# Calculated formation energy, band gap and volume per atom of crystals that contain barium

Listed below are 9 crystals that contain barium and their formation energy, band gap and volume per atom, each computed in GPAW with LDA.

| crystal | structure | formation energy (eV/atom) | band gap (eV) | volume per atom (Å³) |
|---|---|---|---|---|
| Ba4ICl7 | Pm | -2.7268 | 3.9 | 28.4 |
| BaAuAs | P-6m2 | -0.9500 | 0.0 | 26.1 |
| BaSrCu2Ge6 | Amm2 | -0.4085 | 0.0 | 19.5 |
| BaFe2As2 | I4/mmm | -0.6650 | 0.0 | 18.5 |
| BaSrPb2O6 | P4/mmm | -1.9813 | 0.0 | 14.8 |
| Ba2HfPbO6 | P4/mmm | -2.8751 | 0.7 | 14.5 |
| BaCaHf2O6 | Pm | -3.6444 | 3.4 | 13.7 |
| BaCO3 | P6_3/mmc | -2.4728 | 3.6 | 13.0 |
| BaSrZnMoO6 | F-43m | -2.7106 | 2.1 | 12.3 |

When the crystals are compared in pairs, the one with the larger band gap usually has the lower formation energy. Compare BaCO3 and Ba2HfPbO6: the band gap is larger for BaCO3 (3.6 eV against 0.7 eV), whereas the formation energy of BaCO3 is higher (-2.4728 eV/atom against -2.8751 eV/atom). This does not follow the tendency.